Calculated band gaps of crystals of space group P4/mmm

Below are calculated values for 7 crystals of space group P4/mmm. The table gives the band gaps, computed with LDA in FLEUR. All structures come from an earlier relaxation with HSE06. The calculations do not give the mean atomic mass. It is derived from the formula of each crystal. Calculated with LDA, band gaps tend to fall below measured values. Whether every crystal in this list can be made is not shown by these calculations. Some are known only on paper.

\begin{tabular}{lrr}
\hline
crystal & mean atomic mass (u) & band gap (eV) \\
\hline
SrCa2SbN & 60.71 & 0.2 \\
Ba2HfTiO6 & 59.70 & 1.8 \\
SrSc2ZrO6 & 36.48 & 1.4 \\
SrSc2HfO6 & 45.20 & 1.6 \\
LaLuAl2O6 & 46.38 & 3.2 \\
SrCa2AsN & 51.34 & 0.2 \\
SrCa2PN & 42.55 & 0.3 \\
\hline
\end{tabular}

Across these crystals, the mean atomic mass says little about the band gap.